### Computed band gaps of crystals of three elements

Collected below are the band gaps of 7 crystals of three elements, obtained from PBEsol calculations carried out with VASP 6.6.1. The crystal structures had been relaxed beforehand with PBE. As for the mean atomic mass, it follows from the formula alone and is not a product of the calculations.

| crystal | structure | band gap (eV) | mean atomic mass (u) |
|---|---|---|---|
| Al2CS | R-3m | 0.0 | 24.51 |
| Mn4Zn3Au | P4/mmm | 0.0 | 76.61 |
| CoPdO2 | R-3m | 0.0 | 49.34 |
| NaMgAs | P4/nmm | 0.9 | 40.74 |
| SrTiO3 | I4/mcm | 1.9 | 36.70 |
| CaGe2O5 | P-1 | 2.4 | 33.17 |
| Y6TeO12 | R-3 | 2.6 | 44.90 |

The mean atomic mass gives little indication of the band gap here. Taken together, the 4 crystals that contain oxygen reach a mean band gap of 1.7 eV. For the remaining crystals the mean is 0.3 eV.